## Crystals that contain lithium compared by Young's modulus and elastic constant C44

We calculated the Young's modulus and elastic constant C44 of 10 crystals that contain lithium with vdW-DF-C09, using SIESTA 5.4.2, and collect the values below. These results say nothing about whether every crystal here can be made. Some of them exist only on paper.

```
crystal	structure	Young's modulus (GPa)	C44 (GPa)
Li2ZnSnS4	I-42m	50	22.0
LiLa	CsCl type	34	28.0
LiMg2Ga	Heusler	60	40.1
Li3Bi	Fm-3m	58	46.0
Li3Sb	Fm-3m	68	53.9
LiZnP	half-Heusler	133	60.3
LiMg2Zn	Heusler	93	63.4
LiZnN	half-Heusler	282	101.1
Li2VSbO6	R-3	238	114.2
Li2SbPO6	R-3	258	137.5
```

In most pairs of crystals, the one with the higher elastic constant C44 also has the higher Young's modulus. LiLa and Li2ZnSnS4 go against this tendency. LiLa has the higher elastic constant C44 (28.0 GPa against 22.0 GPa), yet its Young's modulus, 34 GPa, is lower than that of Li2ZnSnS4, 50 GPa. The Young's modulus is highest for LiZnN at 282 GPa and lowest for LiLa at 34 GPa. The mean Young's modulus is 188 GPa for the 3 crystals that contain antimony and 101 GPa for the remaining ones.